For 8 crystals that contain silicon, the table reports the density and mean nearest-neighbour distance as calculated with CHGNet 0.3.0 in the chgnet package. The mean atomic mass does not come from the calculations. It follows from the formula.

```
crystal    structure  density (g/cm³)  mean nearest-neighbour distance (Å)  mean atomic mass (u)
PtSi2           Pnnm              8.6                                 2.40                 83.75
ErSi2         P6/mmm              6.6                                 2.59                 74.48
ZrTiSi4         Amm2              4.5                                 2.53                 41.91
ZrSiGe2O8         Pm              5.4                                 1.88                 32.71
ZnSiN2        Pna2_1              4.8                                 1.83                 30.37
Si3Ge3N8          Pm              4.2                                 1.78                 29.59
Si4GeC3        P-43m              3.6                                 1.99                 27.63
Ti3SiO8         C2/m              4.2                                 1.87                 24.97
```

The table places ErSi2 at the top in mean nearest-neighbour distance with 2.59 Å and Si3Ge3N8 at the bottom with 1.78 Å. The mean nearest-neighbour distance and the mean atomic mass mostly rise together: a larger mean nearest-neighbour distance usually comes with a higher mean atomic mass. Compared with ZnSiN2, Si4GeC3 has a larger mean nearest-neighbour distance (1.99 Å against 1.83 Å) and still a mean atomic mass that is lower (27.63 u against 30.37 u).